# Films that contain carbon compared by ionisation energy, electron affinity and minimum direct gap

The rows hold 8 films that contain carbon. Their ionisation energy, electron affinity and minimum direct gap are calculated values, obtained with SCAN in VASP. r2SCAN was used for the relaxation that preceded these calculations.

| crystal | crystal structure | film | ionisation energy (eV) | electron affinity (eV) | minimum direct gap (eV) |
|---|---|---|---|---|---|
| CO2(100) | P4_12_12 | 8.1 Å | 8.8 | 3.40 | 5.379 |
| MgC2(001) | I4/mmm | 8.4 Å | 7.1 | 4.12 | 3.108 |
| CaC2(001) | I4/mmm | 15.8 Å | 6.4 | 4.49 | 1.896 |
| CaCd2C3N6(010) | C2/m | 10.7 Å | 5.5 | 2.67 | 3.067 |
| SiC(110) | zinc blende | 6.2 Å, H-capped | 5.3 | 2.49 | 2.853 |
| GeSiC2(100) | P-4m2 | 4.7 Å, H-capped | 5.1 | 2.01 | 3.231 |
| Mg2C(110) | antifluorite | 15.3 Å | 4.1 | 3.25 | 0.854 |
| Na2PtC2(11-20) | P-3m1 | 4.5 Å | 3.0 | 2.01 | 0.950 |

Where the electron affinity is larger, the ionisation energy is mostly higher too. CaC2(001) breaks the tendency. With 4.49 eV, its electron affinity is larger than the 3.40 eV of CO2(100). Its ionisation energy of 6.4 eV is lower than the 8.8 eV of CO2(100).